Below, the minimum optical phonon frequency, mean nearest-neighbour distance and formation energy of 14 crystals that contain boron are shown. These values were obtained from PET-MAD-S 1.6 calculations in UPET.

\begin{tabular}{lrrrr}
\hline
crystal & structure & min. optical phonon at Γ (cm⁻¹) & mean nearest-neighbour distance (Å) & formation energy (eV/atom) \\
\hline
In2W2BC & Amm2 & 15.7 & 2.3357 & 0.353 \\
GaBSb2 & R3m & 61.9 & 2.3832 & 0.200 \\
B2SbAs & P3m1 & 117.4 & 2.1249 & 0.174 \\
GaBSbN & Pmm2 & -45.3 & 1.9097 & -0.040 \\
AlB3As2N2 & Cm & -120.9 & 1.7757 & -0.216 \\
Ti3AlB2 & P6\_3/mmc & 69.3 & 2.3182 & -0.375 \\
ScAl2BP4 & P3m1 & -27.1 & 2.2515 & -0.479 \\
YGa2BN4 & P3m1 & -156.0 & 1.8404 & -0.569 \\
B3PN2 & Imm2 & 401.5 & 1.6536 & -0.587 \\
YScBN3 & P3m1 & -530.8 & 2.1453 & -0.704 \\
ScBN2 & P3m1 & -171.4 & 1.6939 & -0.863 \\
Sc2BN3 & P4/mmm & -687.5 & 1.8787 & -0.867 \\
YAl4BN6 & P3m1 & -68.9 & 1.8388 & -1.268 \\
YSc4BN6 & P2/m & -647.5 & 2.1152 & -1.421 \\
\hline
\end{tabular}

At the top of the range in minimum optical phonon frequency stands B3PN2, with 401.5 cm⁻¹. At the bottom stands Sc2BN3, with -687.5 cm⁻¹. A tendency is seen between formation energy and minimum optical phonon frequency. Where the formation energy is higher, the minimum optical phonon frequency is mostly higher too. One exception is GaBSbN compared with B3PN2: GaBSbN has the higher formation energy of the two (-0.040 eV/atom against -0.587 eV/atom), yet its minimum optical phonon frequency is lower (-45.3 cm⁻¹ against 401.5 cm⁻¹).

Negative values in the table stand for imaginary frequencies. Where such a value appears, the structure is not stable in the form given.